## Calculated mean nearest-neighbour distance and surface energy of films that contain gallium

Using UPET with PET-OMAD-S, mean nearest-neighbour distance and surface energy were computed for 12 films that contain gallium, and these values make up the table below.

```
crystal	crystal structure	film	mean nearest-neighbour distance (Å)	surface energy (J/m²)
GaAgTeSe(010)	Cc	8.6 Å	2.510	0.29
GaCuSe2(110)	I-42d	5.9 Å	2.354	0.35
AgGaS2(110)	I-42d	4.0 Å	2.267	0.36
Ga3Sb2As(100)	I-4m2	4.2 Å	2.516	0.48
Al2Ga2InSb5(11-20)	R3m	6.6 Å	2.665	0.53
Ga4SbAs2P(010)	Cm	4.1 Å	2.384	0.54
Al2Ga2InAs5(11-20)	R3m	8.1 Å	2.459	0.63
Al3Ga2Sb5(100)	C2	14.6 Å	2.660	0.82
CaGaPt(010)	Pnma	6.6 Å	2.647	0.98
Al3GaO6(11-20)	R-3	7.3 Å	1.815	1.67
VGaC2(11-20)	P6_3mc	8.3 Å	1.879	1.97
Zr3Ga2(100)	P4/mbm	10.9 Å	2.688	2.00
```

No clear connection between surface energy and mean nearest-neighbour distance can be read from these values. Both VGaC2(11-20) and Zr3Ga2(100) have close values of surface energy (1.97 J/m² and 2.00 J/m²), yet VGaC2(11-20) has a mean nearest-neighbour distance of 1.879 Å and Zr3Ga2(100) one of 2.688 Å. The surface energy ranges from 0.29 J/m² for GaAgTeSe(010) up to 2.00 J/m² for Zr3Ga2(100).